### Results for crystals that contain vanadium, elastic constant C12, minimum optical phonon frequency, density and elastic constant C13

Here are elastic constant C12, minimum optical phonon frequency, density and elastic constant C13 for 9 crystals that contain vanadium. Every value was calculated with PBEsol, using Quantum ESPRESSO 7.5.

| crystal | structure | C12 (GPa) | min. optical phonon at Γ (cm⁻¹) | density (g/cm³) | C13 (GPa) |
|---|---|---|---|---|---|
| TaV2N3 | R32 | 217.4 | 297.5 | 9.79 | 150.0 |
| TaV2N3 | P-6m2 | 199.5 | 179.1 | 9.80 | 148.1 |
| TaVN2 | P-6m2 | 198.9 | 229.2 | 11.28 | 147.7 |
| HfVB2 | P4/mmm | 183.9 | 184.4 | 8.92 | 66.0 |
| HfVGe2 | P4/mmm | 161.4 | 63.0 | 8.88 | 33.7 |
| ZrV2Co2 | I4/mmm | 141.5 | 132.3 | 7.25 | 154.8 |
| VInC2 | P6_3mc | 133.4 | 51.4 | 5.79 | 92.7 |
| TiVAs | P4/nmm | 101.8 | 104.7 | 6.24 | 89.9 |
| YVS4 | I4_1/amd | 19.9 | −47.2 | 3.19 | 39.1 |

Crystals with a higher elastic constant C12 mostly have a higher density as well, though not in every case. An exception shows up with TaV2N3 (R32), whose elastic constant C12 of 217.4 GPa is higher than that of TaVN2 (198.9 GPa). Its density, 9.79 g/cm³, is nonetheless lower than the 11.28 g/cm³ of TaVN2. TaV2N3 (R32) has the highest elastic constant C12 here (217.4 GPa), and YVS4 the lowest (19.9 GPa). Mean elastic constant C12: 205.3 GPa for the 3 crystals that contain tantalum, 123.7 GPa for all the others. One thing to check in the table is the sign of the phonon frequencies. A negative frequency here is really an imaginary one, which indicates that the structure is not stable in this form.